Below are the volume per atom, electronic permittivity, band gap and maximum zone-centre phonon frequency without LO shift of 15 crystals that contain rubidium, all calculated in Quantum ESPRESSO at the PBE level.

```json
[
  {"crystal": "RbF", "structure": "P6_3/mmc", "volume per atom (Å³)": 28.45, "electronic relative permittivity": 1.9, "band gap (eV)": 4.87, "max. phonon at Γ, no LO shift (cm⁻¹)": 163.8},
  {"crystal": "Rb2TeF6", "structure": "Fm-3m", "volume per atom (Å³)": 21.66, "electronic relative permittivity": 2.2, "band gap (eV)": 4.10, "max. phonon at Γ, no LO shift (cm⁻¹)": 498.9},
  {"crystal": "RbScF4", "structure": "P4/mbm", "volume per atom (Å³)": 17.86, "electronic relative permittivity": 2.2, "band gap (eV)": 6.11, "max. phonon at Γ, no LO shift (cm⁻¹)": 570.8},
  {"crystal": "RbClO3", "structure": "R3m", "volume per atom (Å³)": 19.76, "electronic relative permittivity": 2.3, "band gap (eV)": 5.28, "max. phonon at Γ, no LO shift (cm⁻¹)": 899.3},
  {"crystal": "RbBF4", "structure": "P4/mbm", "volume per atom (Å³)": 12.89, "electronic relative permittivity": 2.3, "band gap (eV)": 5.97, "max. phonon at Γ, no LO shift (cm⁻¹)": 1315.0},
  {"crystal": "Rb3BrCl2", "structure": "P-6m2", "volume per atom (Å³)": 39.31, "electronic relative permittivity": 2.4, "band gap (eV)": 4.23, "max. phonon at Γ, no LO shift (cm⁻¹)": 149.0},
  {"crystal": "Rb3BrCl2", "structure": "P-3m1", "volume per atom (Å³)": 33.75, "electronic relative permittivity": 2.7, "band gap (eV)": 4.45, "max. phonon at Γ, no LO shift (cm⁻¹)": 106.7},
  {"crystal": "RbI", "structure": "rock salt", "volume per atom (Å³)": 52.46, "electronic relative permittivity": 2.7, "band gap (eV)": 3.77, "max. phonon at Γ, no LO shift (cm⁻¹)": 65.1},
  {"crystal": "RbKH2", "structure": "P4/mmm", "volume per atom (Å³)": 25.49, "electronic relative permittivity": 2.8, "band gap (eV)": 2.86, "max. phonon at Γ, no LO shift (cm⁻¹)": 626.0},
  {"crystal": "CsRbZrCl6", "structure": "F-43m", "volume per atom (Å³)": 33.09, "electronic relative permittivity": 2.8, "band gap (eV)": 3.65, "max. phonon at Γ, no LO shift (cm⁻¹)": 310.3},
  {"crystal": "Rb2ZrCl6", "structure": "Fm-3m", "volume per atom (Å³)": 31.76, "electronic relative permittivity": 2.8, "band gap (eV)": 3.63, "max. phonon at Γ, no LO shift (cm⁻¹)": 312.9},
  {"crystal": "Rb2TiCl6", "structure": "Fm-3m", "volume per atom (Å³)": 29.96, "electronic relative permittivity": 3.0, "band gap (eV)": 2.20, "max. phonon at Γ, no LO shift (cm⁻¹)": 316.8},
  {"crystal": "Rb2TeBr6", "structure": "Fm-3m", "volume per atom (Å³)": 37.97, "electronic relative permittivity": 3.7, "band gap (eV)": 2.05, "max. phonon at Γ, no LO shift (cm⁻¹)": 190.4},
  {"crystal": "Rb2TeI6", "structure": "Fm-3m", "volume per atom (Å³)": 47.08, "electronic relative permittivity": 5.0, "band gap (eV)": 1.30, "max. phonon at Γ, no LO shift (cm⁻¹)": 156.8},
  {"crystal": "Rb2PdC2", "structure": "P-3m1", "volume per atom (Å³)": 27.30, "electronic relative permittivity": 5.0, "band gap (eV)": 1.55, "max. phonon at Γ, no LO shift (cm⁻¹)": 1827.0}
]
```

Broadly, maximum zone-centre phonon frequency without LO shift and volume per atom run opposite, so a higher maximum zone-centre phonon frequency without LO shift usually means a smaller volume per atom. Rb2PdC2 goes against this: its maximum zone-centre phonon frequency without LO shift is higher than that of RbScF4 (1827.0 cm⁻¹ against 570.8 cm⁻¹), yet its volume per atom is larger (27.30 Å³ against 17.86 Å³). The same holds for CsRbZrCl6 relative to RbF: with 310.3 cm⁻¹ against 163.8 cm⁻¹, CsRbZrCl6 has the higher maximum zone-centre phonon frequency without LO shift, and its volume per atom is nevertheless larger, at 33.09 Å³ against 28.45 Å³. Mean volume per atom: 20.21 Å³ for the 4 crystals that contain fluorine, 34.36 Å³ for the rest.